## Computed density and volume per atom of crystals that contain sodium

This table collects calculated values of density and volume per atom for 15 crystals that contain sodium. The calculations used LDA as implemented in VASP. The mean atomic mass in the table comes from the chemical formula, not from the calculations.

```
crystal         structure  mean atomic mass (u)  density (g/cm³)  volume per atom (Å³)
NaHF2                R-3m                 15.50             2.35                  10.9
NaAl            CsCl type                 24.99             1.91                  21.8
NaLiCl2              R-3m                 25.21             2.35                  17.8
Na3Sc          Cu3Au type                 28.48             1.64                  28.9
NaFeN              P6_3mc                 30.95             4.29                  12.0
KNaCl2               R-3m                 33.25             2.30                  24.0
NaTiS3   cubic perovskite                 33.41             2.75                  20.1
Na2BrCl              R-3m                 40.33             3.00                  22.3
Na2Ag              P6/mmm                 51.28             4.04                  21.1
NaScSe2            P4/mmm                 56.47             4.59                  20.4
NaLaS2               R-3m                 56.51             3.93                  23.9
Na3Hg              I4/mmm                 67.39             4.44                  25.2
NaTlS2              P-4m2                 72.87             4.56                  26.5
Na2Au              I4/mcm                 80.98             5.81                  23.1
NaAu2                R-3m                138.98            13.39                  17.2
```

The density ranges from 1.64 g/cm³ for Na3Sc to 13.39 g/cm³ for NaAu2. Crystals with a higher mean atomic mass tend to have a higher density as well. The tendency does not hold for Na3Sc and NaHF2. Although the mean atomic mass is higher for Na3Sc, at 28.48 u compared with 15.50 u, its density of 1.64 g/cm³ is lower than the 2.35 g/cm³ of NaHF2. The atoms in Na3Sc are heavier than those in NaHF2. They also occupy more room, 28.9 Å³ per atom against 10.9 Å³. The volume difference is the larger effect, and it makes Na3Sc the less dense crystal.